The table listed the change in volume per atom and distance to the site's neighbours of 7 boron-doped crystals that contain carbon, calculated with r2SCAN+rVV10 in the unnamed code.

```
crystal    crystal structure                     defect  change in volume (%)  mean distance to neighbours (Å)
Ta4NbC4                 I4/m  B-doped, cell of 36 atoms                  0.57                            2.229
NbMo3C2N2               P3m1  B-doped, cell of 32 atoms                  0.59                            2.217
Si7C                    C2/m  B-doped, cell of 32 atoms                  0.73                            2.078
C                       R-3m  B-doped, cell of 64 atoms                  0.94                            1.480
Si2GeSnC2               P3m1  B-doped, cell of 36 atoms                  0.72                            2.085
Nb2Si3C5                P3m1  B-doped, cell of 40 atoms                  0.55                            2.082
GeSn6C5                 P3m1  B-doped, cell of 36 atoms                  0.44                            2.222
```

The crystals with the larger distance to the site's neighbours generally had the smaller change in volume per atom. Not every crystal followed this tendency. B-doped NbMo3C2N2, with a distance to the site's neighbours of 2.217 Å, had a larger distance to the site's neighbours than B-doped Nb2Si3C5 (2.082 Å), yet its change in volume per atom of 0.59 % was larger than the 0.55 % of B-doped Nb2Si3C5. No crystal in the table exceeded B-doped Ta4NbC4 in distance to the site's neighbours, which came to 2.229 Å, and none fell below B-doped C, at 1.480 Å.